## Results for single layers that contain bromine: electron affinity, ionisation energy and band gap

This table covers 11 single layers that contain bromine. For each it gives electron affinity, ionisation energy and band gap, as calculated with r2SCAN using VASP. The crystal structures used here were relaxed beforehand with PBEsol.

```
crystal        electron affinity (eV)  ionisation energy (eV)  band gap (eV)
CaMg2Br6                        2.412                    7.76           5.35
Ge2IBr3                         3.892                    6.29           2.39
GeBr2                           3.943                    6.59           2.65
BiSbBr6                         4.055                    6.94           2.88
SnBr2                           4.062                    6.57           2.50
ScInSb4Se8Br2                   4.220                    5.63           1.41
InSb2Se4Br                      4.310                    5.80           1.49
NiSnBr4                         4.960                    5.91           0.95
CdGeBr4Cl2                      5.201                    7.42           2.22
HgGeBr6                         5.316                    7.11           1.79
CdGeBr6                         5.350                    7.27           1.92
```

The electron affinity is largest for CdGeBr6 (5.350 eV) and smallest for CaMg2Br6 (2.412 eV). Most pairs of crystals follow one pattern. The one with the larger electron affinity has the smaller band gap. This does not hold for CdGeBr4Cl2 and ScInSb4Se8Br2. CdGeBr4Cl2 has the larger electron affinity of the two, 5.201 eV against 4.220 eV. Its band gap of 2.22 eV is larger than the 1.41 eV of ScInSb4Se8Br2. CdGeBr6 and NiSnBr4 break the tendency too. CdGeBr6 has the larger electron affinity, 5.350 eV against 4.960 eV. Yet its band gap is larger: 1.92 eV against 0.95 eV. Crystals that contain germanium, 5 of them, have a mean electron affinity of 4.740 eV. The remaining ones have a mean of 4.003 eV.